# Values of lattice parameter b and density obtained for crystals of space group Ibam

The table below lists the lattice parameter b and density of 14 crystals of space group Ibam, as calculated with MACE-MPA-0+D3(BJ) in MACE 0.3.16.

| crystal | b (Å) | density (g/cm³) |
|---|---|---|
| SnS2 | 8.6337 | 3.569 |
| GeS2 | 8.9857 | 2.995 |
| GeSe2 | 9.3925 | 4.396 |
| SiSe2 | 9.4978 | 3.607 |
| BeCl2 | 9.6191 | 1.958 |
| SiS2 | 9.8918 | 2.110 |
| CuSiO3 | 10.0498 | 4.029 |
| Mg7SiN6 | 10.1481 | 3.012 |
| BeBr2 | 10.6954 | 3.482 |
| MgSiO3 | 10.7766 | 2.348 |
| BeI2 | 11.0327 | 4.525 |
| CdCl2 | 12.0907 | 3.647 |
| K2MnS2 | 12.5402 | 2.447 |
| Ba2SI2 | 13.5296 | 4.284 |

No crystal in the table exceeded BeI2 in density (4.525 g/cm³), and none fell below BeCl2 (1.958 g/cm³). Across these crystals, the density varied without any evident pattern with respect to the lattice parameter b. The crystals BeBr2 and MgSiO3 had nearly the same lattice parameter b (10.6954 Å and 10.7766 Å) but clearly different values of density (3.482 g/cm³ and 2.348 g/cm³).